Calculated volume per atom and density of crystals of space group Cmmm that contain platinum

The table below lists the volume per atom and density of 10 crystals of space group Cmmm that contain platinum, which we calculate with r2SCAN in VASP 6.6.1. The mean atomic mass is given by the formula and is not a calculated result.

```
crystal,volume per atom (Å³),mean atomic mass (u),density (g/cm³)
YbPd3Pt2,17.712,147.1,13.789
CaCuPt4,17.458,147.3,14.013
Al3Pt5,14.561,132.0,15.058
Al3Pt2Ru,13.847,95.4,11.436
ScNi4Pt,13.415,79.1,9.796
Al4CoCuPt2,13.293,77.6,9.690
NiCu9Pt2,12.111,85.1,11.663
HgPt3O6,12.037,88.2,12.165
CdPt3O6,11.837,79.4,11.134
ZnPt3O6,11.294,74.7,10.977
```

Where the mean atomic mass is higher, the volume per atom is mostly larger too. The tendency does not hold for HgPt3O6 and ScNi4Pt. With 88.2 u against 79.1 u, HgPt3O6 has the higher mean atomic mass, yet its volume per atom is smaller: 12.037 Å³ against 13.415 Å³. Splitting the table, we find a mean volume per atom of 11.723 Å³ for the 3 crystals that contain oxygen and of 14.628 Å³ for the rest.